## Values of elastic constant C33 and density across crystals of space group P4/mmm

For 10 crystals of space group P4/mmm, the elastic constant C33 and density were calculated with MACE-MPA-0 using MACE and are given below.

```
crystal    C33 (GPa)  density (g/cm³)
Cd7Sn          52.13             7.97
HgCdSe2        82.00             8.06
Mg2NiAu       100.89             7.81
Zr4Cu3Ir      137.84             8.80
La2Al8Ru      146.45             4.41
ZrZn2In       149.96             7.58
Ti2NiRh       194.48             7.47
Ca2TaFeO6     270.82             5.44
Ti2SiGe       272.33             5.45
CaZrAl2O6     357.35             4.67
```

Among these crystals, the density of Zr4Cu3Ir is highest, at 8.80 g/cm³. That of La2Al8Ru is lowest, at 4.41 g/cm³. In most cases, the elastic constant C33 is lower where the density is higher. Ti2SiGe departs from this trend: its density of 5.45 g/cm³ exceeds the 4.41 g/cm³ of La2Al8Ru, yet its elastic constant C33 of 272.33 GPa is higher than the 146.45 GPa of La2Al8Ru.